For 10 crystals of two elements, the density and volume per atom were calculated in the unnamed code at the PBEsol+SOC level and are listed below. Mean atomic mass in the table comes from the chemical formula, not from the calculations.

| crystal | structure | density (g/cm³) | mean atomic mass (u) | volume per atom (Å³) |
|---|---|---|---|---|
| BaTe | rock salt | 5.3 | 132.5 | 41.8 |
| K2Ir | antifluorite | 4.1 | 90.1 | 36.3 |
| HgTe | zinc blende | 8.0 | 164.1 | 34.2 |
| InTe | rock salt | 6.9 | 121.2 | 29.2 |
| YTe | rock salt | 6.4 | 108.3 | 28.1 |
| CuI | P4/nmm | 6.1 | 95.2 | 26.0 |
| LiPb | CsCl type | 8.2 | 107.1 | 21.6 |
| YCu | CsCl type | 6.3 | 76.2 | 20.1 |
| LiBr | rock salt | 3.6 | 43.4 | 19.8 |
| CaF2 | fluorite | 3.3 | 26.0 | 13.3 |

Of all entries, BaTe has the largest volume per atom at 41.8 Å³, while CaF2 has the smallest at 13.3 Å³. Crystals with a larger volume per atom mostly have a higher mean atomic mass as well, though not in every case. Against the tendency, K2Ir shows a larger volume per atom than YTe (36.3 Å³ vs. 28.1 Å³), while its mean atomic mass is lower (90.1 u vs. 108.3 u). Mean volume per atom: 33.3 Å³ for the 4 crystals that contain tellurium, 22.9 Å³ for all others.